Crystals of space group Cc and their formation energy, volume per atom and band gap

For 8 crystals of space group Cc we compute the formation energy, volume per atom and band gap with PBEsol, using the unnamed plane-wave code, and collect the results in the table below. Unlike the other columns, the mean atomic mass requires no calculation, since the formula determines it.

| crystal | mean atomic mass (u) | formation energy (eV/atom) | volume per atom (Å³) | band gap (eV) |
|---|---|---|---|---|
| MnFeP2 | 43.18 | −0.7448 | 11.179 | 0.0 |
| Ca2MgN2 | 26.49 | −0.7905 | 15.846 | 0.9 |
| Ga3AsP2 | 57.67 | −0.3757 | 20.904 | 1.3 |
| Al3AsP2 | 36.30 | −0.5295 | 21.213 | 1.4 |
| In3AsP2 | 80.22 | −0.2025 | 26.277 | 0.2 |
| Hg3SeS2 | 124.14 | −0.2013 | 26.461 | 0.0 |
| AlAuAsBr | 94.69 | −0.3594 | 27.827 | 1.4 |
| GaInTeS2 | 75.25 | −0.5167 | 28.128 | 1.6 |

The table shows a general tendency for the volume per atom to rise as the mean atomic mass rises. Compare Hg3SeS2 with GaInTeS2. The mean atomic mass of Hg3SeS2 is higher (124.14 u against 75.25 u), while its volume per atom is smaller (26.461 Å³ against 28.128 Å³). Replacing one element by the next heavier member of its group does not shift the volume per atom consistently: Al3AsP2 21.213 Å³, Ga3AsP2 20.904 Å³, In3AsP2 26.277 Å³.